Here you will find calculated values of the density and lattice parameter a for 7 crystals of space group P2_13. The calculations were done with LDA in Quantum ESPRESSO 7.5. The mean atomic mass needs no calculation. It is given by the formula of each crystal.

| crystal | mean atomic mass (u) | density (g/cm³) | a (Å) |
|---|---|---|---|
| ZrSO | 46.43 | 5.164 | 5.6375 |
| FeSi | 41.97 | 6.683 | 4.3694 |
| NiAsSe | 70.86 | 7.476 | 5.7376 |
| TcSi | 62.54 | 8.039 | 4.7043 |
| HfSO | 75.52 | 8.548 | 5.6045 |
| RhSn | 110.81 | 11.135 | 5.0942 |
| MgPt | 109.69 | 11.854 | 4.9723 |

NiAsSe has the largest lattice parameter a in this set, 5.7376 Å, while FeSi has the smallest, 4.3694 Å. The lattice parameter a does not follow the mean atomic mass in any clear way here. LDA usually gives volumes slightly smaller than measured, and so densities slightly too high.